### Worked example: density, Poisson's ratio and formation energy of crystals that contain nitrogen

We start from 6 crystals that contain nitrogen. For each of them the table gives the density, Poisson's ratio and formation energy, calculated at the PET-MAD-S 1.6 level with UPET.

```
crystal     structure  density (g/cm³)  Poisson's ratio  formation energy (eV/atom)
ZrHfN2         P4/mmm             10.4             0.25                      -1.945
Hf3Ti2N5         C2/m             10.7             0.25                      -1.939
TiAlN2            R3m              3.8             0.28                      -1.513
YAlN2           P-4m2              4.3             0.37                      -1.452
ScInN2          I-42d              5.2             0.34                      -0.985
Ga3In2As4N        R3m              5.6             0.27                      -0.289
```

Crystals with a higher Poisson's ratio mostly have a lower density, although this is a tendency rather than a strict rule. A counterexample is found in YAlN2 and TiAlN2: 0.37 against 0.28 in Poisson's ratio, so YAlN2 has the higher Poisson's ratio, but 4.3 g/cm³ against 3.8 g/cm³ in density, so its density is higher.